Runs in VASP with PBEsol gave the work function, surface energy and mean nearest-neighbour distance of the 15 films that contain niobium listed in the table.

| crystal | crystal structure | film | work function (eV) | surface energy (J/m²) | mean nearest-neighbour distance (Å) |
|---|---|---|---|---|---|
| TaNb(010) | Cmmm | 9.3 Å | 4.772 | 2.43 | 2.756 |
| TaNbSb2(100) | Imm2 | 7.4 Å | 4.408 | 1.92 | 2.752 |
| NbW(010) | Cmme | 6.8 Å | 4.780 | 3.06 | 2.727 |
| Nb2WMo2(0001) | R-3m | 13.8 Å | 3.951 | 3.53 | 2.661 |
| Nb3Mo4(110) | C2/m | 8.7 Å | 4.331 | 3.06 | 2.609 |
| Nb3V(100) | Pmma | 8.0 Å | 3.676 | 2.55 | 2.606 |
| NbW2Mo(010) | Cmm2 | 4.5 Å | 4.597 | 3.10 | 2.572 |
| NbIrSi(001) | Pnma | 14.5 Å | 4.369 | 3.15 | 2.475 |
| TaNbAsP(010) | Imm2 | 3.4 Å | 4.976 | 2.11 | 2.437 |
| NbS2(001) | I4_1/amd | 7.2 Å | 5.052 | 0.57 | 2.376 |
| ZrHfNbN3(110) | I4mm | 4.5 Å | 2.937 | 1.56 | 2.179 |
| ZrTiNbN3(110) | I4mm | 8.8 Å | 2.727 | 1.40 | 2.105 |
| NbN(11-20) | WC type | 4.4 Å | 3.869 | 3.24 | 2.099 |
| NbVN2(100) | Imm2 | 7.1 Å | 4.103 | 3.25 | 2.042 |
| NbVC2(11-20) | P-6m2 | 7.6 Å | 3.902 | 3.25 | 1.954 |

No clear tendency linked the work function to the surface energy among these crystals.